# Results for crystals of space group Pm: formation energies

For 14 crystals of space group Pm, the table shows the formation energies. These were obtained from MACE-MPA-0 calculations in MACE. The mean atomic mass follows directly from the formula. No calculation is needed for it.

```
crystal        mean atomic mass (u)  formation energy (eV/atom)
Si4GeSnN8                        30                      -0.708
Sc2Ga3InN6                       41                      -0.590
Fe3CoB4                          34                      -0.380
Zr4HfTiN6                        56                      -1.742
ZrHfTi2O8                        41                      -3.356
MnFe2Ni6Pd3                      70                      -0.084
CoPtIr2Si4                       94                      -0.659
Zr3Nb2Cr3N8                      45                      -1.006
MgHg3O4                          86                      -0.911
Ti3CoNi2Si2Ge                    50                      -0.748
MgZnO2                           30                      -2.135
PdPtRu2Si4                       77                      -0.653
NiPdIr2Si4                       83                      -0.595
PdPt3Si4                        100                      -0.660
```

Knowing the formation energy of a crystal here says little about its mean atomic mass. The formation energy averages -2.134 eV/atom over the 3 crystals that contain oxygen. Over the rest it averages -0.711 eV/atom.